# Mean nearest-neighbour distance and density across crystals of space group P4mm

We now look at 8 crystals of space group P4mm. Their mean nearest-neighbour distance and density, as given below, come from PBE calculations carried out in ABINIT 10.8.3. The mean atomic mass follows from the formula and does not depend on the calculations.

<table>
<tr><th>crystal</th><th>mean nearest-neighbour distance (Å)</th><th>mean atomic mass (u)</th><th>density (g/cm³)</th></tr>
<tr><td>CsRbICl</td><td>3.4511</td><td>95.18</td><td>3.126</td></tr>
<tr><td>BaSc2Si2</td><td>2.7855</td><td>56.68</td><td>2.795</td></tr>
<tr><td>CsNbO3</td><td>2.1287</td><td>54.76</td><td>4.902</td></tr>
<tr><td>SrSc2Si2</td><td>2.7437</td><td>46.74</td><td>2.444</td></tr>
<tr><td>Ba2SrTi3O9</td><td>2.0783</td><td>43.32</td><td>5.532</td></tr>
<tr><td>CaSc2Si2</td><td>2.6986</td><td>37.23</td><td>2.069</td></tr>
<tr><td>SrTiO3</td><td>2.0742</td><td>36.70</td><td>4.957</td></tr>
<tr><td>MgSc2Si2</td><td>2.6069</td><td>34.08</td><td>2.166</td></tr>
</table>

Among these crystals, CsRbICl has the largest mean nearest-neighbour distance, at 3.4511 Å, and SrTiO3 the smallest mean nearest-neighbour distance, at 2.0742 Å. Crystals with a larger mean nearest-neighbour distance mostly have a higher mean atomic mass as well, although this is a tendency rather than a strict rule. Not every pair follows this. Although CaSc2Si2 has a larger mean nearest-neighbour distance than CsNbO3 (2.6986 Å against 2.1287 Å), its mean atomic mass is lower (37.23 u against 54.76 u). The series MgSc2Si2 2.6069 Å, CaSc2Si2 2.6986 Å, SrSc2Si2 2.7437 Å, BaSc2Si2 2.7855 Å changes only one element, taken from successive rows of one group. The mean nearest-neighbour distance grows at every step.

PBE usually gives volumes slightly larger than measured, and so densities slightly too low.